Overview of the volume per atom and density of crystals of space group P-3m1

For 6 crystals of space group P-3m1, I calculated the volume per atom and density with PET-OMat-S as implemented in UPET. The results are collected in the following table. The mean atomic mass follows from the formula alone and is not a result of the calculations.

```
crystal,volume per atom (Å³),density (g/cm³),mean atomic mass (u)
TiSn,24.49,5.646,83.29
In2Ag9Sn,19.15,9.534,109.93
Rb2PtF6,17.59,5.034,53.33
Ti3SbO2,13.09,6.288,49.56
Hf2VC3,11.30,10.870,73.99
Hf2SnO6,11.06,9.538,63.52
```

- Crystals with a higher density tend to have a smaller volume per atom, although the trend is not without exceptions.
- The tendency does not hold for TiSn and Rb2PtF6. The density of TiSn is higher (5.646 g/cm³, against 5.034 g/cm³ for Rb2PtF6). Its volume per atom is larger (24.49 Å³, against 17.59 Å³).
- The atoms of TiSn are heavier on average than those of Rb2PtF6 (83.29 u against 53.33 u). That is why TiSn is the denser crystal, despite its larger volume per atom.